Table: transverse speed of sound, volume per atom and Poisson's ratio of crystals of space group P-43m

We calculated transverse speed of sound, volume per atom and Poisson's ratio for 8 crystals of space group P-43m. The method was SevenNet-0+D3(BJ) and the program was SevenNet 0.13.0. The results are collected in the table below.

```
crystal	transverse speed of sound (km/s)	volume per atom (Å³)	Poisson's ratio
LaGd3Pt4Bi4	1.46	25.5	0.37
RbK3Na4Te4	1.04	38.8	0.40
SrLi3InTe4	1.43	32.8	0.35
SrLi3AlTe4	1.61	30.3	0.33
La3GdPt4Bi4	1.53	26.6	0.36
SrLi3ScTe4	1.32	32.8	0.39
Zr3HfS8	1.84	20.1	0.44
SrLi3GaTe4	1.56	30.7	0.32
```

Sorting the rows by volume per atom reveals a pattern. Crystals whose volume per atom is larger tend to have a transverse speed of sound that is lower, though not in every case. Not every pair fits. Compare SrLi3AlTe4 (volume per atom 30.3 Å³, transverse speed of sound 1.61 km/s) with LaGd3Pt4Bi4 (volume per atom 25.5 Å³, transverse speed of sound 1.46 km/s). The volume per atom is larger for SrLi3AlTe4, and yet the transverse speed of sound is higher.